Quantum ESPRESSO calculations with PBE give the minimum direct gaps listed here for 14 crystals of space group P-3m1. Before these calculations, each structure was relaxed with PBEsol. The mean atomic mass is not a calculated result. It follows from the formula.

```
crystal     mean atomic mass (u)  minimum direct gap (eV)
Pb3Se2S                   135.27                    0.271
BaMg2Bi2                  120.78                    0.598
BaCd2As2                  102.40                    0.307
LiSbTe2                    95.97                    0.797
SrCd2As2                   92.46                    0.273
CaCd2As2                   82.95                    0.356
Ba3Nb2SnO9                 57.37                    1.185
Hf2TiO6                    55.65                    2.037
Ba3SrNb2O9                 55.29                    3.114
Y2O3                       45.16                    4.699
CsAlMo2O8                  39.98                    3.968
Sc2GaN3                    33.61                    2.021
YScAl2O6                   28.38                    4.332
ScAlN2                     24.99                    1.365
```

The largest minimum direct gap belongs to Y2O3 (4.699 eV), the smallest to Pb3Se2S (0.271 eV). The minimum direct gap and the mean atomic mass tend to move in opposite directions: a larger minimum direct gap mostly comes with a lower mean atomic mass.

Y2O3 does not fit this trend. Its minimum direct gap is larger than that of ScAlN2 (4.699 eV against 1.365 eV), yet its mean atomic mass is higher (45.16 u against 24.99 u). BaMg2Bi2 is also an exception. Its minimum direct gap is larger than that of SrCd2As2 (0.598 eV against 0.273 eV), yet its mean atomic mass is higher (120.78 u against 92.46 u). CaCd2As2 0.356 eV, SrCd2As2 0.273 eV, BaCd2As2 0.307 eV: only one element changes, down the group, and the minimum direct gap does not move in one direction.